Mean nearest-neighbour distance and density of crystals with the fcc structure

Calculations with r2SCAN+SOC, run in the unnamed code, supply the mean nearest-neighbour distance and density of the 8 crystals with the fcc structure in the table.

```
crystal	mean nearest-neighbour distance (Å)	density (g/cm³)
Na	3.7641	1.012
Al	2.8198	2.826
Cu	2.5295	9.221
Ag	2.9010	10.375
Pd	2.7648	11.825
Th	3.5750	11.926
Au	2.9068	18.832
Pt	2.7866	21.171
```

Pt has the highest density in the table, 21.171 g/cm³, and Na the lowest, 1.012 g/cm³. The mean nearest-neighbour distance varies from crystal to crystal without any evident link to the density. Pd and Th have nearly the same density, 11.825 g/cm³ and 11.926 g/cm³, but their mean nearest-neighbour distance differs clearly: 2.7648 Å against 3.5750 Å.